## Crystals of space group R32 compared by phonon-limited resistivity at 300 K, shear modulus and Debye temperature

The table below lists the phonon-limited resistivity at 300 K, shear modulus and Debye temperature of 12 crystals of space group R32, all calculated with PBEsol in the unnamed code.

```json
[
  {"crystal": "InAg5", "resistivity from phonons at 300 K (μΩ cm)": 4.70, "shear modulus (GPa)": 29.11, "elastic Debye temperature (K)": 217},
  {"crystal": "Ti3W5", "resistivity from phonons at 300 K (μΩ cm)": 138.42, "shear modulus (GPa)": 48.03, "elastic Debye temperature (K)": 249},
  {"crystal": "InPd5", "resistivity from phonons at 300 K (μΩ cm)": 8.03, "shear modulus (GPa)": 53.20, "elastic Debye temperature (K)": 288},
  {"crystal": "Nb3W5", "resistivity from phonons at 300 K (μΩ cm)": 48.55, "shear modulus (GPa)": 76.85, "elastic Debye temperature (K)": 298},
  {"crystal": "Al5Mo", "resistivity from phonons at 300 K (μΩ cm)": 19.39, "shear modulus (GPa)": 90.82, "elastic Debye temperature (K)": 617},
  {"crystal": "Al2Ru3Mo3", "resistivity from phonons at 300 K (μΩ cm)": 54.16, "shear modulus (GPa)": 93.92, "elastic Debye temperature (K)": 436},
  {"crystal": "W5Mo3", "resistivity from phonons at 300 K (μΩ cm)": 16.72, "shear modulus (GPa)": 127.02, "elastic Debye temperature (K)": 376},
  {"crystal": "Al2W3Mo3", "resistivity from phonons at 300 K (μΩ cm)": 24.29, "shear modulus (GPa)": 139.53, "elastic Debye temperature (K)": 451},
  {"crystal": "PtRu5", "resistivity from phonons at 300 K (μΩ cm)": 12.73, "shear modulus (GPa)": 184.62, "elastic Debye temperature (K)": 499},
  {"crystal": "IrRu5", "resistivity from phonons at 300 K (μΩ cm)": 7.24, "shear modulus (GPa)": 213.63, "elastic Debye temperature (K)": 536},
  {"crystal": "VMo2N3", "resistivity from phonons at 300 K (μΩ cm)": 12.30, "shear modulus (GPa)": 229.13, "elastic Debye temperature (K)": 818},
  {"crystal": "VW2N3", "resistivity from phonons at 300 K (μΩ cm)": 14.21, "shear modulus (GPa)": 235.87, "elastic Debye temperature (K)": 654}
]
```

- The highest Debye temperature belongs to VMo2N3 (818 K), while InAg5 has the lowest (217 K).
- There is a general tendency in the table for a higher Debye temperature to go along with a higher shear modulus.
- The tendency does not hold everywhere. Compared with Al2W3Mo3, Al5Mo has a higher Debye temperature (617 K against 451 K) but a lower shear modulus (90.82 GPa against 139.53 GPa).